The following table reports calculated values of the band gaps for 14 crystals that contain magnesium, obtained at the PBE level in Quantum ESPRESSO. The structures had been optimised beforehand with PBEsol, a different method from that of the present calculations. The mean atomic mass given in the table is not a calculated result but follows directly from the chemical formula.

\begin{tabular}{lrrr}
\hline
crystal & structure & mean atomic mass (u) & band gap (eV) \\
\hline
MgZnHF3 & Cmcm & 24.6 & 5.098 \\
BaLi2MgP2O8 & P-3 & 26.1 & 6.041 \\
MgCuF4 & Cmmm & 27.3 & 0.000 \\
MgZnO2 & R3m & 30.4 & 1.527 \\
Mg5ZnS6 & P31m & 31.6 & 3.248 \\
Mg3ZnS4 & P-6m2 & 33.3 & 1.717 \\
RbMg4ScAs4 & P2/m & 52.7 & 0.428 \\
Mg2AsI & R3m & 62.6 & 0.786 \\
MgZn4Se5 & R3m & 68.1 & 1.451 \\
MgCd2Se3 & P3m1 & 81.0 & 1.044 \\
MgCuBi & P4/nmm & 98.9 & 0.000 \\
MgZnCd2Te4 & I-4 & 103.1 & 1.275 \\
MgReBiSb & I4/mmm & 135.3 & 0.000 \\
MgHg3Te3Se & P4/mmm & 136.0 & 0.000 \\
\hline
\end{tabular}

In most of these crystals a higher mean atomic mass is matched by a smaller band gap, although this holds as a tendency rather than a rule. A counterexample is provided by MgZn4Se5, whose mean atomic mass is higher than that of MgCuF4 (68.1 u against 27.3 u) while its band gap is larger (1.451 eV against 0.000 eV). Whether all of these crystals can be made is not something calculations of this kind can settle, and some of them exist only on paper.